VASP 6.6.1 calculations with PBEsol gave the mean nearest-neighbour distance and refractive index of the 6 crystals of three elements in the table.

| crystal | mean nearest-neighbour distance (Å) | long-wavelength refractive index |
|---|---|---|
| Ca4S3O (Pm-3m) | 2.74 | 2.25 |
| Mg5CdSe6 (P3m1) | 2.58 | 2.26 |
| YGaN2 (P-4m2) | 2.06 | 2.68 |
| SiGeO4 (P2_1) | 1.67 | 1.61 |
| MgZnO2 (Pmn2_1) | 1.95 | 1.92 |
| AlAsO4 (I-4) | 1.71 | 1.56 |

Ca4S3O has the largest mean nearest-neighbour distance in the table (2.74 Å), and SiGeO4 has the smallest mean nearest-neighbour distance (1.67 Å). A higher refractive index generally goes with a larger mean nearest-neighbour distance here, though not in every case. Not every pair fits. Although the refractive index of YGaN2 is higher than that of Ca4S3O (2.68, 2.25), its mean nearest-neighbour distance, 2.06 Å, is smaller than the 2.74 Å of Ca4S3O.